# Volume per atom and minimum direct gap for a set of crystals that contain indium

For 6 crystals that contain indium, we calculated volume per atom and minimum direct gap with PBE, using VASP. The results are given in the following table. The mean atomic mass requires no calculation of the crystal. It is obtained from the formula alone.

\begin{tabular}{lrrrr}
\hline
crystal & structure & volume per atom (Å³) & mean atomic mass (u) & minimum direct gap (eV) \\
\hline
ScAlIn2N4 & I-42m & 14.17 & 44.7 & 1.60 \\
Al3In2N5 & R-3m & 10.25 & 38.1 & 2.11 \\
YSc6InN8 & Cmmm & 12.15 & 36.6 & 0.45 \\
Sc4AlInN6 & Pmmn & 11.35 & 33.8 & 0.94 \\
Sc6AlInN8 & P2/m & 11.36 & 32.7 & 0.60 \\
InB5N6 & Cm & 7.99 & 21.1 & 0.37 \\
\hline
\end{tabular}

The mean atomic mass and the minimum direct gap tend to rise together: a higher mean atomic mass usually comes with a larger minimum direct gap. Not every pair follows the rule. For ScAlIn2N4 the mean atomic mass is 44.7 u and for Al3In2N5 it is 38.1 u, yet the minimum direct gap of ScAlIn2N4 (1.60 eV) is smaller than that of Al3In2N5 (2.11 eV).